### Lattice parameter a, formation energy and density computed for crystals of the Cu3Au type

For 20 crystals of the Cu3Au type, the table reports lattice parameter a, formation energy and density as obtained from calculations with PET-MAD-S 1.6. These calculations were carried out in UPET. The mean atomic mass is included for reference. It is obtained from the formula rather than computed.

```
crystal   a (Å)  formation energy (eV/atom)  density (g/cm³)  mean atomic mass (u)
Mg3Sc    4.5273                       -0.03              2.1                  29.5
Li3Ag    4.0759                       -0.10              3.2                  32.2
Al3Rh    3.8272                       -0.54              5.4                  46.0
Mg3Bi    4.5726                       -0.12              4.9                  70.5
Zr3Al    4.3948                       -0.33              5.9                  75.2
LiAg3    4.0501                       -0.11              8.3                  82.6
AgAs3    4.2397                        0.56              7.2                  83.2
MgIn3    4.5834                       -0.07              6.4                  92.2
Cu3Pt    3.6852                       -0.16             12.8                  96.4
Cu3Au    3.7441                       -0.03             12.3                  96.9
ScIn3    4.4860                       -0.40              7.2                  97.4
Nb3Sn    4.2184                       -0.12              8.8                  99.4
In3Cu    4.4069                        0.18              7.9                 102.0
YIn3     4.6128                       -0.54              7.3                 108.3
Pd3Sn    4.0045                       -0.50             11.3                 109.5
AgSb3    4.6485                        0.38              7.8                 118.3
Ag3Pt    4.0577                       -0.02             12.9                 129.7
LuIn3    4.5434                       -0.42              9.2                 129.9
W3Mo     4.0071                        0.55             16.7                 161.9
Au3Pt    4.0933                        0.02             19.0                 196.5
```

- A single element is replaced by the next one down its group in the series Cu3Pt -0.16 eV/atom, Ag3Pt -0.02 eV/atom, Au3Pt 0.02 eV/atom. Each replacement raises the formation energy.
- The table shows no clear relation between the formation energy and the density.
- With 0.56 eV/atom and 0.55 eV/atom, the formation energies of AgAs3 and W3Mo are close. Their densities of 7.2 g/cm³ and 16.7 g/cm³ are not.
- Crystals that contain silver number 5 in this table. Their mean formation energy is 0.14 eV/atom, compared with -0.17 eV/atom for the others.